**Table of elastic constant C13, Poisson's ratio and volume per atom for crystals of space group R-3 that contain oxygen**

For 12 crystals of space group R-3 that contain oxygen, the elastic constant C13, Poisson's ratio and volume per atom were calculated with PBEsol using the unnamed code, and the results are collected in the table below.

```json
[
  {"crystal": "Al2O3", "C13 (GPa)": 74.67, "Poisson's ratio": 0.228, "volume per atom (Å³)": 9.0},
  {"crystal": "MgSiO3", "C13 (GPa)": 77.58, "Poisson's ratio": 0.242, "volume per atom (Å³)": 8.8},
  {"crystal": "ScGa3O6", "C13 (GPa)": 87.16, "Poisson's ratio": 0.289, "volume per atom (Å³)": 10.7},
  {"crystal": "MnNiC2O6", "C13 (GPa)": 81.88, "Poisson's ratio": 0.304, "volume per atom (Å³)": 9.3},
  {"crystal": "In2CdSiO6", "C13 (GPa)": 72.86, "Poisson's ratio": 0.305, "volume per atom (Å³)": 11.4},
  {"crystal": "MnCoC2O6", "C13 (GPa)": 73.59, "Poisson's ratio": 0.316, "volume per atom (Å³)": 9.5},
  {"crystal": "Lu3GaO6", "C13 (GPa)": 128.53, "Poisson's ratio": 0.319, "volume per atom (Å³)": 12.7},
  {"crystal": "Lu2CdSiO6", "C13 (GPa)": 64.33, "Poisson's ratio": 0.330, "volume per atom (Å³)": 11.5},
  {"crystal": "LuGaO3", "C13 (GPa)": 116.69, "Poisson's ratio": 0.338, "volume per atom (Å³)": 11.5},
  {"crystal": "La2ZnSiO6", "C13 (GPa)": 117.60, "Poisson's ratio": 0.359, "volume per atom (Å³)": 11.1},
  {"crystal": "CdPbO3", "C13 (GPa)": 85.97, "Poisson's ratio": 0.362, "volume per atom (Å³)": 13.9},
  {"crystal": "ZrZnO3", "C13 (GPa)": 99.69, "Poisson's ratio": 0.391, "volume per atom (Å³)": 11.5}
]
```

Of the crystals listed, CdPbO3 has the largest volume per atom (13.9 Å³) and MgSiO3 the smallest (8.8 Å³). Crystals with a higher Poisson's ratio generally have a larger volume per atom as well, although the trend is not without exceptions. Compare La2ZnSiO6 with Lu3GaO6: the former has the higher Poisson's ratio, at 0.359 against 0.319, but its volume per atom of 11.1 Å³ is smaller than the 12.7 Å³ of Lu3GaO6.